This log entry collects the densities of 12 crystals of space group P-6m2, calculated at the PBE level in VASP. The column for mean atomic mass is fixed by each formula and was not calculated.

| crystal | density (g/cm³) | mean atomic mass (u) |
|---|---|---|
| LiB2 | 2.02 | 9.52 |
| Ni3Cu | 8.92 | 59.91 |
| Ga2SnSe | 6.06 | 84.28 |
| HfB2 | 5.41 | 66.70 |
| BeB | 2.33 | 9.91 |
| CuSn5 | 7.17 | 109.52 |
| Mg7Se | 2.32 | 31.14 |
| Ta3N2 | 14.69 | 114.17 |
| Na2Hf2Cd | 6.44 | 103.07 |
| Ti3Si2 | 3.79 | 39.95 |
| CuWN2 | 9.01 | 68.85 |
| Sr2TeO | 4.91 | 79.71 |

The highest density in the table belongs to Ta3N2 (14.69 g/cm³), the lowest density to LiB2 (2.02 g/cm³). Crystals with a higher mean atomic mass tend to have a higher density as well, though not in every case. Not every pair follows the tendency. The mean atomic mass of Ga2SnSe is higher than that of Ni3Cu (84.28 u versus 59.91 u), while its density of 6.06 g/cm³ is lower than the 8.92 g/cm³ of Ni3Cu. Density of Ga2SnSe is below that of Ni3Cu in spite of heavier atoms, because each atom of Ga2SnSe occupies more volume, 23.1 Å³ versus 11.1 Å³. Usually PBE slightly overestimates volumes compared with measurement, so the densities come out slightly low.